For 9 point defects in crystals that contain barium, the distance to the site's neighbours and change in volume per atom were calculated with PBE using VASP, and the results are collected in the table below.

```
crystal    crystal structure                                              defect  mean distance to neighbours (Å)  change in volume (%)
Ba2SrO3                P-3m1                                              25% La                            2.533                  -4.5
Ba2ZrPbO6             P4/mmm                          Al-doped, cell of 40 atoms                            1.995                  -2.1
BaO                rock salt                          La-doped, cell of 32 atoms                            2.528                  -1.7
Ba2HfS4               I4/mmm                                              10% La                            3.192                  -1.3
Ba2TaFeO6             P4/mmm                                             8.33% N                            1.826                  -0.1
BaMg2Bi2               P-3m1  8.33% In, +1.5% biaxial strain in the (0001) plane                            3.086                   0.2
Ba2MgReO6              Fm-3m                                             4.17% N                            2.005                   0.3
Ba2HfTiO6             P4/mmm                          Sc-doped, cell of 40 atoms                            2.130                   1.8
BaCrO2                P4/mmm                          In-doped, cell of 32 atoms                            2.239                   2.3
```

At 2.3 %, the change in volume per atom of In-doped BaCrO2 is the largest in the set. At the other end, Ba2SrO3 with 25% La has a change in volume per atom of -4.5 %. The distance to the site's neighbours does not appear to follow the change in volume per atom in any consistent way here.